The table lists density of states near the Fermi level and shear modulus for 11 crystals of two elements, calculated with LDA in SIESTA 5.4.2.

| crystal | DOS within 0.2 eV of the Fermi level (states/eV per atom) | shear modulus (GPa) |
|---|---|---|
| AlMo3 (Pm-3n) | 0.42 | 132 |
| NbIr (P4/mmm) | 0.77 | 125 |
| AlRu (CsCl type) | 0.77 | 119 |
| AlPd (CsCl type) | 0.31 | 58 |
| YSb (rock salt) | 0.15 | 41 |
| YSe (rock salt) | 0.47 | 38 |
| SnO (P4/nmm) | 0.06 | 29 |
| CaPd (CsCl type) | 0.39 | 24 |
| Au3Sn (Cu3Au type) | 0.34 | 16 |
| LiPb (CsCl type) | 0.32 | 16 |
| NiSn (CsCl type) | 0.52 | 11 |

No crystal in the table exceeds AlMo3 in shear modulus (132 GPa), and none falls below NiSn (11 GPa). No pattern connecting shear modulus and density of states near the Fermi level emerges from this table. Crystals that contain aluminium (3 in the table) average 103 GPa in shear modulus, while the others average 38 GPa.